For 15 crystals of three elements we now have band gap and minimum optical phonon frequency, calculated at the PBEsol level in VASP. They are all in the table.

| crystal | structure | band gap (eV) | min. optical phonon at Γ (cm⁻¹) |
|---|---|---|---|
| Ge2SnPb | Pmm2 | 0.00 | 28.25 |
| NiAuSi4 | P4/mmm | 0.00 | 50.75 |
| Li2AgPb | F-43m | 0.00 | 110.09 |
| NbV2Si6 | C222 | 0.00 | 149.91 |
| Al2CoIr | P4/mmm | 0.00 | 161.01 |
| Cd5TeS4 | R3m | 0.00 | 21.65 |
| Ti2AlGa | Pmmm | 0.00 | 148.16 |
| ZrSiGe2 | P-4m2 | 0.00 | -39.13 |
| ZrCuPb2 | P4/nmm | 0.00 | 30.08 |
| Ti3InN2 | P6_3/mmc | 0.00 | 61.56 |
| MgAuP | P4/nmm | 0.00 | -106.36 |
| MgSnSe2 | R-3m | 0.28 | 69.16 |
| Ta2Hg2O7 | Fd-3m | 0.56 | 41.00 |
| Sc5AlN6 | P-6m2 | 0.68 | 140.24 |
| Rb2PtSe2 | Immm | 0.90 | 53.85 |

Of all crystals in the table, Al2CoIr has the highest minimum optical phonon frequency (161.01 cm⁻¹) and MgAuP the lowest minimum optical phonon frequency (-106.36 cm⁻¹). Minimum optical phonon frequency and band gap look unrelated in this set, at least as far as we can tell from the table.

Phonon frequencies are listed below. Negative values are how imaginary frequencies are written here, and they mean this form of the structure isn't stable.